**Crystals that contain nickel: degree of spin polarisation near the Fermi level and density of states near the Fermi level**

Values of degree of spin polarisation near the Fermi level and density of states near the Fermi level for 14 crystals that contain nickel are given below. They were computed with GPAW 26.7.0 using PBEsol. All structures had been relaxed beforehand using PBE. Unlike the other columns, mean atomic mass does not come from the calculations but from the formula.

| crystal | structure | mean atomic mass (u) | degree of spin polarisation (%) | DOS within 0.2 eV of the Fermi level (states/eV per atom) |
|---|---|---|---|---|
| NiPd | R-3m | 83 | 77.7 | 1.66 |
| MnCoNi3Pd3 | P-4m2 | 76 | 65.7 | 1.11 |
| MnNiP | P-62m | 48 | 61.0 | 0.63 |
| Fe3Ni3Pt2 | P-4m2 | 92 | 59.3 | 0.97 |
| Fe2Co7Ni | P3m1 | 58 | 57.0 | 1.02 |
| Fe2NiPt | P2/m | 91 | 56.2 | 0.89 |
| Fe2NiPt3 | P2/m | 126 | 55.0 | 0.97 |
| MnCo4Ni3 | P-4m2 | 58 | 39.4 | 1.13 |
| NiCu2Ir | P3m1 | 95 | 31.7 | 1.12 |
| Mn2Ni2N | Cmmm | 48 | 25.7 | 0.76 |
| Co3NiRu | I4mm | 67 | 25.7 | 1.60 |
| VNi3N | Pm-3m | 48 | 21.5 | 1.15 |
| Co2NiIr | P3m1 | 92 | 20.1 | 1.33 |
| MnCoNi2 | Pmmm | 58 | 11.1 | 1.06 |

No clear dependence of degree of spin polarisation near the Fermi level on density of states near the Fermi level is apparent in these data. Similar density of states near the Fermi level does not imply similar degree of spin polarisation near the Fermi level: MnCoNi3Pd3 has 1.11 states/eV per atom and 65.7 %, NiCu2Ir has 1.12 states/eV per atom and 31.7 %.